Computed maximum shift of a host atom, gap between filled and empty levels and defect formation energy, cadmium interstitials

Below are maximum shift of a host atom, gap between filled and empty levels and defect formation energy for 17 cadmium interstitials. All values come from r2SCAN calculations run in VASP.

\begin{tabular}{lrrrrr}
\hline
crystal & crystal structure & defect & max. shift of a host atom (Å) & gap between filled and empty levels (eV) & defect formation energy (eV) \\
\hline
Cd5HgSe3S3 & P3m1 & Cd interstitial, cell of 37 atoms & 1.73 & 0.94 & 0.720 \\
Cd3HgSeS3 & P3m1 & Cd interstitial, cell of 33 atoms & 2.72 & 0.29 & 0.769 \\
Cd2AsP3 & C2 & Cd interstitial, cell of 25 atoms & 0.21 & 0.00 & 1.547 \\
In2CdSe4 & I-4 & Cd interstitial, cell of 36 atoms & 0.30 & 0.00 & 1.637 \\
CdAs2 & I4\_122 & Cd interstitial, cell of 25 atoms & 0.31 & 0.00 & 1.694 \\
ZnCd3Te4 & P-43m & Cd interstitial, cell of 33 atoms & 0.21 & 0.67 & 1.968 \\
ZnCdSe2 & R3m & Cd interstitial, cell of 29 atoms & 2.92 & 0.81 & 2.309 \\
Cd3Se2S & I-4m2 & Cd interstitial, cell of 31 atoms & 0.26 & 0.57 & 2.433 \\
Mg5ZnCdSe7 & Imm2 & Cd interstitial, cell of 29 atoms & 2.98 & 0.21 & 2.614 \\
ZnCd3S4 & P-43m & Cd interstitial, cell of 33 atoms & 0.21 & 1.13 & 2.773 \\
MgCd3Se2S2 & Cmm2 & Cd interstitial, cell of 33 atoms & 0.38 & 0.93 & 2.778 \\
Mg2ZnCdO4 & Pm & Cd interstitial, cell of 33 atoms & 1.71 & 1.09 & 3.249 \\
Al2CdSe4 & I-4 & Cd interstitial, cell of 36 atoms & 0.32 & 0.00 & 3.365 \\
CdSe & zinc blende & Cd interstitial, cell of 33 atoms & 0.22 & 0.66 & 3.922 \\
CdS & rock salt & Cd interstitial, cell of 33 atoms & 0.48 & 0.00 & 4.172 \\
Mg4ZnCdO6 & Cm & Cd interstitial, cell of 37 atoms & 2.09 & 1.28 & 4.311 \\
Cd2SnO4 & Pbam & Cd interstitial, cell of 29 atoms & 0.34 & 0.00 & 4.421 \\
\hline
\end{tabular}

The table shows no clear relation between maximum shift of a host atom and gap between filled and empty levels. Averaged over the 6 crystals that contain zinc, the gap between filled and empty levels is 0.86 eV. For the remaining crystals it is 0.31 eV. The energies refer to neutral defects and to atoms taken from or returned to the pure elements.